# The net spin moment per atom and density of states near the Fermi level of crystals of three elements

The 7 crystals of three elements in the table below are compared by their net spin moment per atom and density of states near the Fermi level. Every entry is a calculated value, obtained with WC as implemented in FLEUR. All structures entered the calculations already relaxed, the relaxation having been done with r2SCAN.

```
crystal,structure,net moment per atom (μB),DOS within 0.2 eV of the Fermi level (states/eV per atom)
FeCo2Pd,I4/mmm,1.62,1.0
Fe3Pd3Pt2,P-4m2,1.35,0.9
MnCo2Pb,Heusler,1.28,0.4
Mn5Al4Ga,P4/mmm,1.01,1.1
Mn4Ga5Ni,P4/mmm,0.99,0.5
NiBiO3,Imma,0.10,0.4
RbCuCl3,P6_3/mmc,0.00,1.1
```

No consistent connection between net spin moment per atom and density of states near the Fermi level can be read from these values.